**A table of crystals of space group I4/mmm with their minimum direct gaps**

For 6 crystals of space group I4/mmm, the minimum direct gaps were calculated with TPSS, using Quantum ESPRESSO, and are collected in the table that follows. It should be mentioned that the crystal structures had been relaxed with PBEsol before these values were calculated. The mean atomic mass in the table is not a result of the calculations. It follows directly from the chemical formula.

```
crystal	minimum direct gap (eV)	mean atomic mass (u)
BaO2	2.424	56.4
Nb2O5	1.196	38.0
K3BrCl2	5.267	44.7
BaS2	1.349	67.2
Li2CN2	4.228	10.8
Li2P2C	1.016	17.6
```

The minimum direct gap ranges from 1.016 eV for Li2P2C to 5.267 eV for K3BrCl2. For these crystals, knowing the minimum direct gap tells us little about the mean atomic mass.